## Results for crystals of space group Imma that contain lead: lattice parameter a and formation energy

For 9 crystals of space group Imma that contain lead, the lattice parameter a and formation energy were calculated with PET-OMAD-S. The calculations were performed with UPET 0.3.1, and the results are collected in the table. The column for the mean atomic mass contains no calculated results, since this quantity is determined by the formula.

```
crystal     a (Å)  formation energy (eV/atom)  mean atomic mass (u)
HgPtPb      5.619                     -0.0729                 201.0
Pb2SeS      8.494                     -0.5334                 131.4
InRuPb      6.179                      0.2160                 141.0
MgPtPb      5.629                     -0.3822                 142.2
AlPtPb      5.688                     -0.3204                 143.1
MgSn2PbTe4  8.839                     -0.4207                 122.4
CdPb3Te4    6.374                     -0.3319                 155.6
Pb4Se3S     6.057                     -0.5300                 137.2
Ti2CdPb     8.185                     -0.0051                 103.8
```

With 8.839 Å, MgSn2PbTe4 has the largest lattice parameter a of all crystals in the table, whereas the lattice parameter a of HgPtPb is smallest, at 5.619 Å. The mean atomic masses and lattice parameters a in the table are broadly anticorrelated: crystals with a higher mean atomic mass mostly show a smaller lattice parameter a.

One deviation from the trend is found when CdPb3Te4 is compared with MgPtPb: with a higher mean atomic mass (155.6 u against 142.2 u), CdPb3Te4 nevertheless has a lattice parameter a that is larger (6.374 Å against 5.629 Å). A mean lattice parameter a of 5.645 Å is obtained for the 3 crystals that contain platinum, compared with 7.355 Å for the rest.